## Calculated formation energy and density for crystals of space group R3m

Here, 19 crystals of space group R3m are listed with their formation energy and density. Each value was computed with PBE in VASP 6.6.1.

```
crystal      formation energy (eV/atom)  density (g/cm³)
HfTi2Ta2Si5                       -0.31            7.472
TaZnSb2                            0.52            6.704
Mg4CdTe5                          -0.79            4.043
Sc2Al2BN5                         -1.06            3.293
SrMgTeSe                          -1.40            4.583
Ga4InSb3As2                       -0.17            5.243
LaScSb2O6                         -2.36            4.718
Ge4Te3Se                          -0.12            5.740
Ga3InSb2P2                        -0.19            4.877
AlInB2As4                          0.11            4.824
LaFeS3                            -1.05            4.786
CdRuP2                             0.06            5.388
Al3GaInN5                         -0.83            4.689
Y2Ni3AsCl                         -0.58            6.125
Ga7As3P4                          -0.38            4.502
Si2Ge5Sn3                          0.09            4.825
Sc3InBN5                          -0.69            5.162
Ga3CoN                             0.21            6.781
Cs2HfI3Cl3                        -1.72            4.011
```

Of all crystals in the table, HfTi2Ta2Si5 has the highest density, at 7.472 g/cm³. Sc2Al2BN5 has the lowest density, at 3.293 g/cm³. In most cases, a higher formation energy goes with a higher density. The trend does not hold for AlInB2As4 and Y2Ni3AsCl. AlInB2As4 has a formation energy of 0.11 eV/atom, while Y2Ni3AsCl has -0.58 eV/atom. However, AlInB2As4 has a density of 4.824 g/cm³, which is lower than the 6.125 g/cm³ of Y2Ni3AsCl. Si2Ge5Sn3 and HfTi2Ta2Si5 also do not follow the tendency. Of the two, Si2Ge5Sn3 has the higher formation energy, 0.09 eV/atom compared with -0.31 eV/atom. Its density, however, is lower. It is 4.825 g/cm³ for Si2Ge5Sn3 and 7.472 g/cm³ for HfTi2Ta2Si5.